For 14 point defects in crystals that contain nickel, we worked out the maximum shift of a host atom, outward shift of the neighbours, density of states near the Fermi level and defect formation energy. The method was r2SCAN+rVV10, and the program was the unnamed code. The table shows the values.

```
crystal      crystal structure                                                                   defect  max. shift of a host atom (Å)  mean outward shift of neighbours (Å)  DOS within 0.4 eV of the Fermi level (states/eV per atom)  defect formation energy (eV)
ThNi2              cubic Laves                                             Th vacancy, cell of 23 atoms                           0.62                                 −0.09                                                        0.7                          −1.2
Ni3S4                    Fd-3m                                       Ni-on-S antisite, cell of 28 atoms                           0.31                                  0.11                                                        0.5                           1.4
Ti2CoNi2Si4               P3m1                     Ni vacancy (next to 5 Si and 3 Ti), cell of 35 atoms                           0.24                                 −0.06                                                        0.3                           2.2
NiPtSi2                 Pmc2_1                                             Ni vacancy, cell of 31 atoms                           0.19                                 −0.06                                                        0.3                           1.9
SrNi2Ge               P6_3/mmc                                             Ni vacancy, cell of 31 atoms                           0.15                                  0.00                                                        0.6                           0.5
CaNi3O4                  Pm-3n                                             Ni vacancy, cell of 31 atoms                           0.14                                  0.14                                                        0.2                           1.7
Al3NiPt                     Cm  Pt vacancy, −0.5% biaxial strain in the (11-20) plane, cell of 29 atoms                           0.13                                 −0.04                                                        0.3                           3.4
Co5NiS8                  F-43m                               Co vacancy (6-fold site), cell of 27 atoms                           0.11                                  0.06                                                        0.6                           2.6
SrGa2NiPt               P4/nmm                        Ni-on-Ga antisite (4-fold site), cell of 30 atoms                           0.08                                  0.01                                                        0.5                           1.4
MnZnNi6                 P4/mmm                               Ni vacancy (site 2 of 2), cell of 31 atoms                           0.08                                 −0.02                                                        0.7                           1.8
NiPdGe                  P4/nmm                                             Ge vacancy, cell of 23 atoms                           0.06                                 −0.05                                                        0.4                           2.6
Al5NiCu                    R3m                                      Ni-on-Cu antisite, cell of 28 atoms                           0.05                                 −0.02                                                        0.4                          −0.6
Al2NiRu                Heusler                                      Ru-on-Ni antisite, cell of 32 atoms                           0.04                                 −0.01                                                        0.2                          −0.7
Ni2Cu7                   P-31m                                             Ni vacancy, cell of 26 atoms                           0.04                                 −0.02                                                        0.5                           1.3
```

The outward shift of the neighbours does not tell us much about the maximum shift of a host atom in this table. There is no clear pattern.